# Calculated formation energies of crystals that contain hafnium

For 12 crystals that contain hafnium we collect here the formation energies, obtained from calculations with PBE in Quantum ESPRESSO. The mean atomic mass column needs no calculation, since it is fixed by the formula of each crystal.

```
crystal	structure	mean atomic mass (u)	formation energy (eV/atom)
HfNb3	P4/mmm	114	0.04
Hf2Ag	Cmcm	155	0.07
Ba7CaHf8O24	Pm-3m	70	-3.35
Zr2HfS6	I4/mmm	61	-1.27
HfNiRuSi2	I-4m2	79	-0.72
Zr3Hf2TiC2N4	Amm2	63	-1.47
YHfNbAl	Pmm2	97	0.00
Sr2ZrHfO6	Amm2	54	-3.26
ZrHf5N6	C2/m	89	-1.72
Zr2HfCN2	I4/mmm	67	-1.52
NaHf2CuSe5	Cmcm	93	-1.17
ZrHf3O8	I-42m	63	-3.45
```

On the whole, the formation energy is higher in crystals whose mean atomic mass is higher, although not in every case. A counterexample is provided by Ba7CaHf8O24 and Zr2HfS6. With a mean atomic mass of 70 u, Ba7CaHf8O24 lies above Zr2HfS6 at 61 u, but its formation energy, at -3.35 eV/atom, is lower than the -1.27 eV/atom found for Zr2HfS6. In this set, no crystal exceeds Hf2Ag in formation energy (0.07 eV/atom), and none falls below ZrHf3O8 (-3.45 eV/atom).

A word of caution is in order. Such calculations do not establish that all of these crystals can be made, and some exist only on paper.